**Electron affinity, minimum direct gap and ionisation energy of films with (11-20) faces**

In this section I turn to 11 films with (11-20) faces. Their electron affinity, minimum direct gap and ionisation energy, as listed below, come from calculations with PBE+D3 that I carried out in GPAW 26.7.0. The atomic positions and cell shapes are those obtained by an earlier relaxation with PBE.

\begin{tabular}{lrrrrr}
\hline
crystal & crystal structure & film & electron affinity (eV) & minimum direct gap (eV) & ionisation energy (eV) \\
\hline
AlH3(11-20) & R-3c & 11.2 Å & 4.861 & 2.114 & 6.590 \\
ZnS(11-20) & wurtzite & 3.8 Å & 3.012 & 3.325 & 6.337 \\
Sr2IBrCl2(11-20) & R3m & 7.2 Å & 2.116 & 3.662 & 5.778 \\
Al2PN(11-20) & P3m1 & 3.5 Å & 3.069 & 2.711 & 5.703 \\
MgZnCdTe3(11-20) & P3m1 & 9.1 Å & 3.691 & 1.773 & 5.463 \\
GaInAsP(11-20) & P3m1 & 6.2 Å & 4.309 & 1.418 & 5.392 \\
LiCuCl2(11-20) & P3m1 & 5.8 Å & 2.869 & 2.534 & 5.320 \\
Mg2AsI(11-20) & R3m & 4.5 Å & 3.234 & 2.370 & 5.307 \\
In3SbAsP(11-20) & P3m1 & 8.9 Å & 3.848 & 0.896 & 4.744 \\
InBSbP(11-20) & P3m1 & 7.9 Å & 3.919 & 1.030 & 4.715 \\
GePb3C2(11-20) & P3m1 & 6.0 Å & 3.367 & 0.382 & 3.583 \\
\hline
\end{tabular}

Of the crystals in the table, AlH3(11-20) has the largest electron affinity, 4.861 eV, and Sr2IBrCl2(11-20) the smallest, 2.116 eV. There is a tendency, though not a strict one, for the minimum direct gap to decrease as the electron affinity increases. A counterexample: AlH3(11-20) (electron affinity 4.861 eV, minimum direct gap 2.114 eV) and GePb3C2(11-20) (electron affinity 3.367 eV, minimum direct gap 0.382 eV). The electron affinity of AlH3(11-20) is larger, yet its minimum direct gap is larger.